The table below lists the bulk modulus and Poisson's ratio of 17 crystals of three elements, all calculated with SevenNet-l3i5 in SevenNet 0.13.0.

| crystal | structure | bulk modulus (GPa) | Poisson's ratio |
|---|---|---|---|
| La9Pd4Pt2 | P1 | 46.0 | 0.45 |
| ZnCuTe2 | P3m1 | 45.2 | 0.40 |
| InIrO4 | I4_1md | 190.5 | 0.37 |
| MgZnO2 | R3m | 121.5 | 0.34 |
| AlInO3 | R-3c | 170.9 | 0.34 |
| MnCdO2 | R-3m | 118.6 | 0.33 |
| ScAlN2 | P3m1 | 153.7 | 0.33 |
| Y2Si2Se7 | C2/m | 38.9 | 0.32 |
| LaSeO | Cmce | 73.4 | 0.31 |
| LuNbO4 | P2_1 | 175.7 | 0.31 |
| Hf4TiN5 | R-3m | 259.6 | 0.30 |
| TiVGe4 | F222 | 112.7 | 0.30 |
| La4Te3N2 | Pnnm | 46.7 | 0.29 |
| La2Hf2O7 | Cmc2_1 | 112.6 | 0.29 |
| HfPbO3 | cubic perovskite | 165.5 | 0.29 |
| BaZrO3 | cubic perovskite | 148.8 | 0.25 |
| Mg3ZnO4 | P4/mmm | 148.0 | 0.25 |

Looking at the bulk modulus, the largest value belongs to Hf4TiN5 (259.6 GPa) and the smallest to Y2Si2Se7 (38.9 GPa). Comparing the Poisson's ratio with the bulk modulus, no clear trend emerges across these crystals. The mean bulk modulus is 69.7 GPa among the 4 entries that contain lanthanum and 142.3 GPa among those that do not.